Here you will find 6 single layers with their mean nearest-neighbour distance and net spin moment per atom, each value calculated using PBEsol as implemented in Quantum ESPRESSO 7.5.

```
crystal     mean nearest-neighbour distance (Å)  net moment per atom (μB)
FeRuTeC                                  2.1660                      0.36
CrPSe4                                   2.2662                      0.50
TiCrCl6                                  2.3526                      0.50
TiCrBr3Cl3                               2.3843                      0.50
Mn2TeSe                                  2.4021                      1.17
VTeSe                                    2.5397                      0.30
```

Of all entries, VTeSe has the largest mean nearest-neighbour distance (2.5397 Å) and FeRuTeC has the smallest mean nearest-neighbour distance (2.1660 Å). Within this table, the mean nearest-neighbour distance and the net spin moment per atom look unrelated.